Crystals that contain iron: volume per atom, Young's modulus, Poisson's ratio and Debye temperature

Below are volume per atom, Young's modulus, Poisson's ratio and Debye temperature for 18 crystals that contain iron. All values come from PET-OMat-S calculations run in UPET.

| crystal | structure | volume per atom (Å³) | Young's modulus (GPa) | Poisson's ratio | elastic Debye temperature (K) |
|---|---|---|---|---|---|
| FeCo2NiB4 | Amm2 | 7.866 | 350.6 | 0.291 | 721.7 |
| Mn2Fe2Co | I4mm | 11.262 | 218.5 | 0.264 | 477.4 |
| Fe3Co2Pt | P4/mmm | 12.316 | 198.5 | 0.325 | 380.6 |
| Lu2Fe3NiB4C2 | C222 | 10.695 | 192.5 | 0.322 | 447.7 |
| MnFe2Co7 | P3m1 | 10.730 | 181.0 | 0.117 | 444.3 |
| Zr2FeRuSe2 | R3m | 17.822 | 178.6 | 0.241 | 385.9 |
| La2CrFeO6 | Fm-3m | 12.213 | 165.4 | -0.051 | 509.5 |
| Fe3Ni2 | Fmmm | 11.313 | 161.3 | 0.336 | 399.8 |
| Fe2CoPd | Cmmm | 12.724 | 138.6 | 0.363 | 341.5 |
| FePd6Sb | P4/mmm | 15.656 | 135.1 | 0.349 | 287.8 |
| FeCoNi2Si8 | P4mm | 13.019 | 134.7 | 0.345 | 456.7 |
| FeNiO2 | Fd-3m | 10.004 | 99.1 | 0.398 | 377.5 |
| MnFeTe2 | P-3m1 | 19.369 | 97.3 | 0.201 | 278.2 |
| InFe2Pb | Imm2 | 18.908 | 91.1 | 0.289 | 240.2 |
| GaFe4S8 | F-43m | 16.485 | 87.2 | 0.247 | 372.1 |
| Li2FeO4 | Cmcm | 10.905 | 58.6 | 0.308 | 416.6 |
| MnFeSb | P-62m | 15.775 | 53.4 | 0.410 | 205.1 |
| LaFeAs2O6 | R3m | 17.316 | 45.7 | 0.388 | 256.6 |

For most crystals, the higher the Young's modulus, the higher the Debye temperature. The trend does not always hold. Fe3Co2Pt has a higher Young's modulus than FeCoNi2Si8 (198.5 GPa against 134.7 GPa), yet its Debye temperature is lower: 380.6 K compared with 456.7 K. The tendency likewise fails for Fe2CoPd and Li2FeO4. With 138.6 GPa against 58.6 GPa, Fe2CoPd has the higher Young's modulus, while its Debye temperature (341.5 K) is lower than that of Li2FeO4 (416.6 K). No crystal in the table exceeds the Debye temperature of FeCo2NiB4, 721.7 K, and none falls below that of MnFeSb, 205.1 K.